For 10 crystals that contain zinc, the band gaps were obtained from SCAN calculations carried out in GPAW, and the results are compiled below. Prior to these calculations, all structures were relaxed with PBE. The mean atomic mass is not a calculated result but follows directly from the chemical formula.

| crystal | structure | band gap (eV) | mean atomic mass (u) |
|---|---|---|---|
| Mg3ZnO4 | P2_1/m | 3.85 | 25.3 |
| Mg3ZnO4 | Cmmm | 3.88 | 25.3 |
| ZnAl4CdO8 | F-43m | 3.63 | 29.6 |
| ZnGa2O4 | spinel | 2.81 | 38.4 |
| Ba2ZnMoO6 | Fm-3m | 2.55 | 53.2 |
| Zn2SeS | P-4m2 | 1.94 | 60.4 |
| MgZnSe2 | R3m | 2.03 | 61.9 |
| ZnCu | CsCl type | 0.00 | 64.5 |
| ZnCrTlFe | P4mm | 0.00 | 94.4 |
| ZnAu | CsCl type | 0.00 | 131.2 |

For the 5 crystals that contain oxygen, the band gap averages 3.34 eV, against 0.79 eV for all other entries. As a general tendency, crystals whose band gap is larger have a lower mean atomic mass. An exception is provided by MgZnSe2 and Zn2SeS: MgZnSe2 has the larger band gap (2.03 eV against 1.94 eV), yet its mean atomic mass is higher (61.9 u against 60.4 u).

No conclusion on whether each of these crystals can be made is drawn from these calculations. Some of them exist only as models.